Density of states near the Fermi level and net spin moment per atom for crystals of space group C2/m

The following 7 crystals of space group C2/m are listed with their density of states near the Fermi level and net spin moment per atom, as calculated in SIESTA 5.4.2 with LDA. All crystal structures come from a prior relaxation with rVV10. Mean atomic masses are taken from the formulas, not from the calculations.

| crystal | DOS within 0.2 eV of the Fermi level (states/eV per atom) | net moment per atom (μB) | mean atomic mass (u) |
|---|---|---|---|
| Zr2MoSe6 | 0.7 | 0.000 | 83.6 |
| MoSn2Se6 | 0.6 | 0.000 | 89.7 |
| CoPS3 | 0.6 | 0.000 | 37.2 |
| Pt2MoS6 | 0.5 | 0.150 | 75.4 |
| VPt2S6 | 0.5 | 0.113 | 70.4 |
| CrPS3 | 0.4 | 0.579 | 35.8 |
| MnPSe3 | 0.3 | 0.967 | 64.6 |

Crystals with a larger net spin moment per atom mostly have a lower density of states near the Fermi level.